Table of change in volume per atom and distance to the site's neighbours for gold-doped crystals that contain tellurium

This entry gives the calculated change in volume per atom and distance to the site's neighbours for 10 gold-doped crystals that contain tellurium, obtained with r2SCAN+rVV10 in the unnamed code.

```
crystal       crystal structure                      defect  change in volume (%)  mean distance to neighbours (Å)
Sb2Te3                     R-3m  Au-doped, cell of 35 atoms                  -2.4                            2.951
Sn2Pb4Te5Se                P3m1  Au-doped, cell of 36 atoms                  -1.1                            3.087
GeSb2Te3S                   R3m  Au-doped, cell of 28 atoms                  -0.1                            2.626
Ge2Sb2Te5                 P-3m1  Au-doped, cell of 36 atoms                  -0.3                            2.660
ZnCu2GeTe4                  I-4  Au-doped, cell of 40 atoms                   0.1                            2.676
Cu2HgSiTe4                I-42m  Au-doped, cell of 40 atoms                  -0.9                            2.719
PbTe                  rock salt  Au-doped, cell of 32 atoms                  -2.4                            3.064
Zn2CdTe3                   P3m1  Au-doped, cell of 24 atoms                   0.1                            2.708
ZnCu2SiTe4                I-42m  Au-doped, cell of 32 atoms                   0.2                            2.697
Ge2Sn4Te3Se3                 Pm  Au-doped, cell of 24 atoms                  -2.1                            2.996
```

The mean change in volume per atom is 0.1 % for the 3 crystals that contain zinc and -1.3 % for all other entries. The table shows a tendency for the distance to the site's neighbours to be smaller when the change in volume per atom is larger. Au-doped ZnCu2SiTe4 runs against this trend. Its change in volume per atom is larger than that of Au-doped GeSb2Te3S (0.2 % against -0.1 %), yet its distance to the site's neighbours is larger (2.697 Å against 2.626 Å).